For 11 crystals of space group R-3m I calculated the density, volume per atom and formation energy with MACE-MPA-0, running the calculations in MACE 0.3.16. The table lists the results. The column with the mean atomic mass comes from the formulas, not from the calculations.

```
crystal      density (g/cm³)  mean atomic mass (u)  volume per atom (Å³)  formation energy (eV/atom)
Zr2FePt3              13.365                137.26                17.054                       −0.74
FePt                  14.826                125.46                14.052                       −0.13
Mo3Sb2                 9.188                106.27                19.208                        0.16
Ge2TeSe                5.909                 87.96                24.720                       −0.15
Cu5Ge2                 7.822                 66.14                14.041                        0.06
La4ZrHf3O14            7.364                 63.92                14.414                       −3.74
K2ICl                  2.571                 60.14                38.844                       −1.83
TiTaNb2N4              9.189                 58.83                10.631                       −1.18
Al2FeCoAs2             5.855                 53.10                15.059                       −0.27
Zr4C3N                 6.654                 51.87                12.943                       −1.13
NaPd2O3                5.165                 47.30                15.208                       −0.89
```

On the whole, a higher density goes with a higher mean atomic mass in this table. This does not hold for TiTaNb2N4 and Ge2TeSe: TiTaNb2N4 has the higher density of the two, 9.189 g/cm³ against 5.909 g/cm³, and still the lower mean atomic mass, 58.83 u against 87.96 u. Ge2TeSe is the less dense of the two even though its atoms are heavier. The reason is that they take up more room, 24.720 Å³ per atom against 10.631 Å³ for TiTaNb2N4, and density is the mean atomic mass divided by the volume per atom. The tendency likewise fails for Zr4C3N against K2ICl. The density is higher for Zr4C3N (6.654 g/cm³) than for K2ICl (2.571 g/cm³), while the mean atomic mass is lower for Zr4C3N (51.87 u) than for K2ICl (60.14 u). Its atoms taking up more room (38.844 Å³ per atom against 12.943 Å³ for Zr4C3N) is what makes K2ICl the less dense crystal, even with its heavier atoms. Density is simply the mean atomic mass divided by the volume per atom.